For 11 crystals with the Heusler structure, the table gives the Fermi velocity and degree of spin polarisation near the Fermi level as obtained from LDA calculations carried out with CP2K. The atomic positions and cell shapes had already been relaxed with PBEsol before the present calculations. The mean atomic mass in the table is not a result of the calculations but follows directly from the chemical formula.

```json
[
  {"crystal": "AlFeCo2", "mean atomic mass (u)": 50, "mean Fermi velocity (×10⁵ m/s)": 5.9, "degree of spin polarisation (%)": 50.10},
  {"crystal": "GaFeCo2", "mean atomic mass (u)": 61, "mean Fermi velocity (×10⁵ m/s)": 5.6, "degree of spin polarisation (%)": 37.55},
  {"crystal": "MnCo2Si", "mean atomic mass (u)": 50, "mean Fermi velocity (×10⁵ m/s)": 5.3, "degree of spin polarisation (%)": 98.52},
  {"crystal": "MnNi2Sn", "mean atomic mass (u)": 73, "mean Fermi velocity (×10⁵ m/s)": 4.6, "degree of spin polarisation (%)": 26.12},
  {"crystal": "MnNi2Ge", "mean atomic mass (u)": 61, "mean Fermi velocity (×10⁵ m/s)": 4.2, "degree of spin polarisation (%)": 24.01},
  {"crystal": "TiCo2Sn", "mean atomic mass (u)": 71, "mean Fermi velocity (×10⁵ m/s)": 2.9, "degree of spin polarisation (%)": 41.73},
  {"crystal": "AlFe2Sn", "mean atomic mass (u)": 64, "mean Fermi velocity (×10⁵ m/s)": 2.8, "degree of spin polarisation (%)": 38.69},
  {"crystal": "MnAlCo2", "mean atomic mass (u)": 50, "mean Fermi velocity (×10⁵ m/s)": 1.6, "degree of spin polarisation (%)": 67.25},
  {"crystal": "VCo2Sn", "mean atomic mass (u)": 72, "mean Fermi velocity (×10⁵ m/s)": 1.5, "degree of spin polarisation (%)": 46.97},
  {"crystal": "CrGaCo2", "mean atomic mass (u)": 60, "mean Fermi velocity (×10⁵ m/s)": 1.3, "degree of spin polarisation (%)": 92.20},
  {"crystal": "CrAlCo2", "mean atomic mass (u)": 49, "mean Fermi velocity (×10⁵ m/s)": 1.2, "degree of spin polarisation (%)": 98.43}
]
```

The highest degree of spin polarisation near the Fermi level in the table belongs to MnCo2Si (98.52 %), the lowest to MnNi2Ge (24.01 %). There is a general tendency in the table for the mean atomic mass to be lower when the degree of spin polarisation near the Fermi level is higher. VCo2Sn and MnNi2Ge go against this trend. VCo2Sn has the higher degree of spin polarisation near the Fermi level of the two (46.97 % against 24.01 %), yet its mean atomic mass, 72 u, is higher than that of MnNi2Ge, 61 u. If we separate the 8 crystals that contain cobalt from the others, their mean degree of spin polarisation near the Fermi level is 66.59 % against 29.61 %.